### Calculated Poisson's ratio and mean nearest-neighbour distance of crystals that contain silicon

This table holds 15 crystals that contain silicon. Its columns give the Poisson's ratio and mean nearest-neighbour distance. All values came from PW91 calculations in SIESTA.

| crystal | Poisson's ratio | mean nearest-neighbour distance (Å) |
|---|---|---|
| PdSi (CsCl type) | 0.4292 | 2.67 |
| SiSn (zinc blende) | 0.2307 | 2.64 |
| Nb3Si (Pm-3n) | 0.3110 | 2.64 |
| SiSn (wurtzite) | 0.2327 | 2.64 |
| Mn3Si (Cu3Au type) | 0.3649 | 2.54 |
| Mo3Si (Pm-3n) | 0.2842 | 2.53 |
| PdSi (NiAs type) | 0.4123 | 2.52 |
| HfNiSi (half-Heusler) | 0.2623 | 2.51 |
| Ni3Si (Cu3Au type) | 0.2908 | 2.48 |
| MgSiAs2 (I-42d) | 0.2926 | 2.46 |
| Si3Ge5 (P-43m) | 0.2030 | 2.45 |
| RuSi (P2_13) | 0.2842 | 2.40 |
| OsSi (P2_13) | 0.3236 | 2.39 |
| MgSiP2 (I-42d) | 0.2950 | 2.35 |
| MgSiN2 (I-42d) | 0.2637 | 1.86 |

The Poisson's ratio was highest for PdSi (CsCl type) (0.4292) and lowest for Si3Ge5 (0.2030). Knowing the mean nearest-neighbour distance did not help to predict the Poisson's ratio here. The two were not clearly related. The mean nearest-neighbour distance was almost equal for PdSi (CsCl type) (2.67 Å) and SiSn (wurtzite) (2.64 Å). The Poisson's ratio was not: 0.4292 and 0.2327. Down one group, the Poisson's ratio showed no steady trend: MgSiN2 0.2637, MgSiP2 0.2950, MgSiAs2 0.2926.